**Crystals that contain hafnium: Poisson's ratio and refractive index**

For 10 crystals that contain hafnium, the following table gives the Poisson's ratio and refractive index as calculated with PBEsol in VASP 6.6.1.

| crystal | Poisson's ratio | long-wavelength refractive index |
|---|---|---|
| Sr2HfTiO6 (Fm-3m) | 0.254 | 2.29 |
| HfSi2GeO8 (Pmmm) | 0.267 | 2.05 |
| Sr2HfSnO6 (C2/m) | 0.287 | 2.07 |
| HfGeO4 (I4_1md) | 0.296 | 2.18 |
| Hf3SiO8 (Immm) | 0.299 | 2.15 |
| HfZn2GeO6 (R3) | 0.305 | 2.16 |
| ZrHfO4 (R-3m) | 0.307 | 2.36 |
| HfSO (P2_13) | 0.323 | 2.70 |
| CaHfTiPbO6 (Pm) | 0.330 | 2.35 |
| K2Li2HfTiN4 (I-42m) | 0.332 | 2.32 |

The Poisson's ratio is highest for K2Li2HfTiN4, at 0.332, and lowest for Sr2HfTiO6, at 0.254. The table shows a general tendency for the refractive index to increase along with the Poisson's ratio, although not in every case. An exception is Hf3SiO8: its Poisson's ratio of 0.299 is higher than that of Sr2HfTiO6 (0.254), while its refractive index of 2.15 is lower than that of Sr2HfTiO6 (2.29).